Listed below are effective electron mass and effective hole mass of 9 crystals that contain sulfur. All values were calculated with WC using GPAW. Structures come from an earlier relaxation with PBEsol.

| crystal | structure | electron mass (mₑ) | hole mass (mₑ) |
|---|---|---|---|
| Zn2BeS3 | Imm2 | 0.221 | 0.44 |
| Cd2SeS | R3m | 0.071 | 0.18 |
| Cd2HgS3 | P3m1 | 0.045 | 0.13 |
| Cu3TeS3Cl | R3m | 0.570 | 0.83 |
| Ba2SrSO6 | Fm-3m | 0.502 | 1.95 |
| Mg2HgS3 | P3m1 | 0.146 | 0.35 |
| Mg3HgTe2SeS | P3m1 | 0.095 | 0.20 |
| KYHf2S6 | Amm2 | 0.479 | 0.81 |
| Cd4Te2SeS | Pmm2 | 0.050 | 0.13 |

Split by whether they contain cadmium, the crystals give mean effective hole masses of 0.15 mₑ for the 3 that do and 0.76 mₑ for the others. Crystals with a larger effective hole mass mostly have a larger effective electron mass as well. Ba2SrSO6 and Cu3TeS3Cl go against this tendency. The effective hole mass of Ba2SrSO6 is 1.95 mₑ and that of Cu3TeS3Cl is 0.83 mₑ, but the effective electron mass of Ba2SrSO6, 0.502 mₑ, is smaller than that of Cu3TeS3Cl, 0.570 mₑ.